GPAW 26.7.0 calculations at the RPBE level provide the ionisation energy and minimum direct gap listed here for 6 films that contain arsenic. Relaxation of the structures had been done with PBEsol in advance.

| crystal | crystal structure | film | ionisation energy (eV) | minimum direct gap (eV) |
|---|---|---|---|---|
| AlAs(11-20) | wurtzite | 10.0 Å | 5.247 | 1.83 |
| Mg2AsCl(11-20) | R3m | 8.7 Å | 5.221 | 1.10 |
| In2SbAs(11-20) | P3m1 | 6.7 Å | 4.890 | 1.14 |
| B2SbAs(11-20) | R3m | 8.9 Å | 4.617 | 0.63 |
| CuAgAs2S2(100) | Pmn2_1 | 5.7 Å | 4.790 | 1.12 |
| InAs(10-10) | wurtzite | 7.4 Å | 4.719 | 1.00 |

Minimum direct gap and ionisation energy tend to rise together here: a higher ionisation energy mostly comes with a larger minimum direct gap. Compared with In2SbAs(11-20), Mg2AsCl(11-20) has the higher ionisation energy (5.221 eV against 4.890 eV), yet its minimum direct gap, at 1.10 eV against 1.14 eV, is smaller.